We calculated the degree of spin polarisation near the Fermi level and maximum atomic spin moment of 9 crystals of space group P-6m2 with PBEsol, using VASP, and collected the results in this table. All geometries were relaxed with PBE first, and the values here were calculated on those. No calculation is needed for the mean atomic mass, since the formula fixes it.

```
crystal,degree of spin polarisation (%),max. spin moment of an atom (μB),mean atomic mass (u)
Fe3W3Sn2,4.75,2.33,119.6
Mn2PbSb,11.62,3.30,109.7
Mn2CdSb,41.52,3.51,86.0
Mn6SnBi,7.08,1.79,82.2
Cr3Fe3Sn2,21.00,2.21,70.1
V3Fe3Sn2,12.81,2.02,69.7
La2Mn2N3Cl3,19.67,4.17,53.6
Mn2In2N3Cl3,67.57,3.85,48.8
FeBC,65.90,2.63,26.2
```

There is a general tendency here: the degree of spin polarisation near the Fermi level is mostly lower where the mean atomic mass is higher. Mn2CdSb and V3Fe3Sn2 go against the trend. With 86.0 u against 69.7 u, Mn2CdSb has the higher mean atomic mass, yet its degree of spin polarisation near the Fermi level of 41.52 % is higher than the 12.81 % of V3Fe3Sn2. For the 4 crystals that contain tin, the mean degree of spin polarisation near the Fermi level comes to 11.41 %. The remaining crystals average 41.26 %. At 67.57 %, the degree of spin polarisation near the Fermi level of Mn2In2N3Cl3 is the highest degree of spin polarisation near the Fermi level here. The lowest degree of spin polarisation near the Fermi level is that of Fe3W3Sn2, at 4.75 %.